Crystals that contain carbon: band gap and mean nearest-neighbour distance

Using the unnamed code with rVV10, the band gap and mean nearest-neighbour distance of 9 crystals that contain carbon were calculated, and they are listed in the following table.

| crystal | structure | band gap (eV) | mean nearest-neighbour distance (Å) |
|---|---|---|---|
| H2C9S2Br2N2 | P-1 | 1.3 | 1.40 |
| H3SeC4 | P2_1/c | 2.2 | 1.23 |
| H10C15O2 | P-1 | 1.7 | 1.16 |
| H4CN2O | P2_12_12 | 4.9 | 1.08 |
| H12C20S | P-1 | 0.8 | 1.18 |
| AuC2N3 | Cmcm | 2.1 | 1.33 |
| Ti2Te2C | I4/mmm | 0.0 | 2.40 |
| NbSiC2 | P6_3mc | 0.0 | 1.98 |
| FeC2S2N2 | P-1 | 0.4 | 1.42 |

Among these crystals, the mean nearest-neighbour distance is largest for Ti2Te2C (2.40 Å) and smallest for H4CN2O (1.08 Å). As a tendency, the band gap decreases as the mean nearest-neighbour distance increases, so crystals with a larger mean nearest-neighbour distance mostly show a smaller band gap. The tendency does not hold for H3SeC4 and H10C15O2. Although the mean nearest-neighbour distance of H3SeC4 is larger (1.23 Å against 1.16 Å), its band gap is larger (2.2 eV against 1.7 eV). The tendency also fails for AuC2N3 and H12C20S. Although AuC2N3 has the larger mean nearest-neighbour distance, 1.33 Å against 1.18 Å for H12C20S, its band gap of 2.1 eV is larger than that of H12C20S, which is 0.8 eV.